The table below lists the density of states near the Fermi level and defect formation energy of 12 point defects in crystals that contain titanium, and every value in it was calculated with r2SCAN in VASP 6.6.1.

```
crystal     crystal structure                                             defect  DOS within 0.4 eV of the Fermi level (states/eV per atom)  defect formation energy (eV)
Ti5AlSb2               I4/mcm                Ti-on-Al antisite, cell of 32 atoms                                                       0.95                         2.035
Ti4As3                  I-43d                Ti-on-As antisite, cell of 28 atoms                                                       0.76                         5.327
TiAl4Cu                  Cmmm                Al-on-Cu antisite, cell of 24 atoms                                                       0.47                         0.797
TiMo7N8                  P3m1         Mo vacancy (site 1 of 3), cell of 31 atoms                                                       0.41                         1.093
ZrTi4N5                  C2/m  Zr-on-Ti antisite (site 1 of 2), cell of 30 atoms                                                       0.40                         0.317
HfTi2N3                 P-3m1                Ti-on-Hf antisite, cell of 24 atoms                                                       0.38                        -0.030
Ti4NbN5                  C2/m                   B interstitial, cell of 31 atoms                                                       0.37                         4.681
Ti6AlSiC4               P-6m2          C vacancy (site 2 of 2), cell of 47 atoms                                                       0.34                         2.649
TiNb2MoSi8               C222                       Nb vacancy, cell of 23 atoms                                                       0.32                         3.291
TiTaNb2C4                P2/m                Ti-on-Ta antisite, cell of 32 atoms                                                       0.32                        -0.718
HfTi2C3                 P-3m1                   O interstitial, cell of 25 atoms                                                       0.15                         1.307
HfTiC2                   R-3m                Ti-on-Hf antisite, cell of 28 atoms                                                       0.14                         0.336
```

Of all the crystals listed, the Ti-on-As antisite in Ti4As3 has the highest defect formation energy (5.327 eV) and the Ti-on-Ta antisite in TiTaNb2C4 the lowest (-0.718 eV). Knowing the defect formation energy of a crystal in this table does not tell us much about its density of states near the Fermi level, since the two show no clear relation here. We treat every defect as neutral, and the energies assume that atoms are exchanged with the pure elements.